For 15 crystals of space group P-6m2, the density and elastic constant C13 were calculated with PET-MAD-S 1.6 using UPET 0.3.1. The results are given in the table below. Unlike the other columns, the mean atomic mass was derived from the chemical formula rather than from the calculations.

```json
[
  {"crystal": "Na6BiP", "density (g/cm³)": 2.922, "C13 (GPa)": 3.75, "mean atomic mass (u)": 47},
  {"crystal": "KSnPBr2", "density (g/cm³)": 3.644, "C13 (GPa)": 11.51, "mean atomic mass (u)": 70},
  {"crystal": "Sr2Y2P2C", "density (g/cm³)": 3.730, "C13 (GPa)": 25.02, "mean atomic mass (u)": 61},
  {"crystal": "LiY6Sc", "density (g/cm³)": 3.981, "C13 (GPa)": 16.58, "mean atomic mass (u)": 73},
  {"crystal": "TiAl2Ag", "density (g/cm³)": 5.339, "C13 (GPa)": 59.55, "mean atomic mass (u)": 52},
  {"crystal": "CdCuPF", "density (g/cm³)": 5.386, "C13 (GPa)": 35.81, "mean atomic mass (u)": 56},
  {"crystal": "Zr6AlSiC4", "density (g/cm³)": 5.751, "C13 (GPa)": 89.00, "mean atomic mass (u)": 54},
  {"crystal": "HfGaP2F", "density (g/cm³)": 5.827, "C13 (GPa)": 68.82, "mean atomic mass (u)": 66},
  {"crystal": "Sc2TaNbN4", "density (g/cm³)": 8.102, "C13 (GPa)": 122.48, "mean atomic mass (u)": 52},
  {"crystal": "In3Cd2Ag3", "density (g/cm³)": 8.919, "C13 (GPa)": 47.26, "mean atomic mass (u)": 112},
  {"crystal": "CuPd2Sb", "density (g/cm³)": 9.151, "C13 (GPa)": 91.00, "mean atomic mass (u)": 100},
  {"crystal": "TaMo2CN2", "density (g/cm³)": 10.912, "C13 (GPa)": 155.30, "mean atomic mass (u)": 69},
  {"crystal": "Hf2Mo2CN3", "density (g/cm³)": 11.252, "C13 (GPa)": 178.67, "mean atomic mass (u)": 75},
  {"crystal": "W2SiC", "density (g/cm³)": 13.542, "C13 (GPa)": 224.52, "mean atomic mass (u)": 102},
  {"crystal": "Ta2WN3", "density (g/cm³)": 15.424, "C13 (GPa)": 129.54, "mean atomic mass (u)": 98}
]
```

The elastic constant C13 was highest for W2SiC (224.52 GPa) and lowest for Na6BiP (3.75 GPa). When the crystals were compared pairwise, the one with the higher elastic constant C13 usually also had the higher density. For Zr6AlSiC4 and In3Cd2Ag3, the relation was reversed: Zr6AlSiC4 had the higher elastic constant C13 (89.00 GPa, compared with 47.26 GPa), yet its density (5.751 g/cm³) was lower than that of In3Cd2Ag3 (8.919 g/cm³). Grouping the crystals showed that the 4 that contain nitrogen had an average elastic constant C13 of 146.50 GPa, while the remaining ones had an average of 61.17 GPa.